This table brings together 8 crystals of space group R32 that contain oxygen and reports their Debye temperature and shear modulus, which we compute with PET-OMat-S in UPET 0.3.1. We derive the mean atomic mass from the formula rather than from the calculations.

```
crystal    elastic Debye temperature (K)  mean atomic mass (u)  shear modulus (GPa)
CrCoO3                               718                  31.8                  118
VFeO3                                568                  31.0                   68
SiO2                                 484                  20.0                   28
AlFeO3                               761                  26.2                  107
SnO2                                 189                  50.2                    9
CrFeO3                               661                  31.2                   94
LiAgOs2O6                            423                  59.1                   71
GeO2                                 279                  34.9                   15
```

SnO2 has the lowest shear modulus of the set and CrCoO3 the highest, with 9 GPa and 118 GPa. As a rule, the crystals with the higher Debye temperature also show the higher shear modulus. One exception involves VFeO3 and LiAgOs2O6. Although VFeO3 has the higher Debye temperature, with 568 K against 423 K, its shear modulus of 68 GPa is lower than that of LiAgOs2O6, 71 GPa.